## Results for point defects in crystals that contain oxygen: gap between filled and empty levels and defect formation energy

We computed gap between filled and empty levels and defect formation energy with r2SCAN in VASP 6.6.1 for 9 point defects in crystals that contain oxygen, and the table gives the results.

```
crystal    crystal structure                                               defect  gap between filled and empty levels (eV)  defect formation energy (eV)
MgZnO2                  P3m1            O vacancy (site 1 of 6), cell of 47 atoms                                     0.605                         7.436
HfTi3O8                 C222                     O interstitial, cell of 37 atoms                                     2.817                         1.245
ZnCdO2                  P3m1  O vacancy (next to 1 Cd and 3 Zn), cell of 31 atoms                                     0.893                         3.662
SrO                rock salt                    Sr interstitial, cell of 33 atoms                                     0.000                         7.255
BAsO4                    I-4                          O vacancy, cell of 29 atoms                                     3.904                         2.584
BiVO4                 I4_1/a                          V vacancy, cell of 23 atoms                                     0.000                        14.981
ThSeO                 P4/nmm                          O vacancy, cell of 23 atoms                                     0.700                         6.511
Sc2AlGaO6                 Cm  O vacancy (next to 2 Al and 1 Sc), cell of 29 atoms                                     1.522                         6.261
AgReO4                I4_1/a                          O vacancy, cell of 23 atoms                                     1.723                         3.705
```

For most of these crystals, a higher defect formation energy goes along with a smaller gap between filled and empty levels. The tendency does not hold for the O vacancy in MgZnO2 compared with the Sr interstitial in SrO. Although the defect formation energy of the O vacancy in MgZnO2 is higher, at 7.436 eV against 7.255 eV, its gap between filled and empty levels of 0.605 eV is larger than the 0.000 eV of the Sr interstitial in SrO. All defects here are neutral. Their energies refer to atoms exchanged with the pure elements.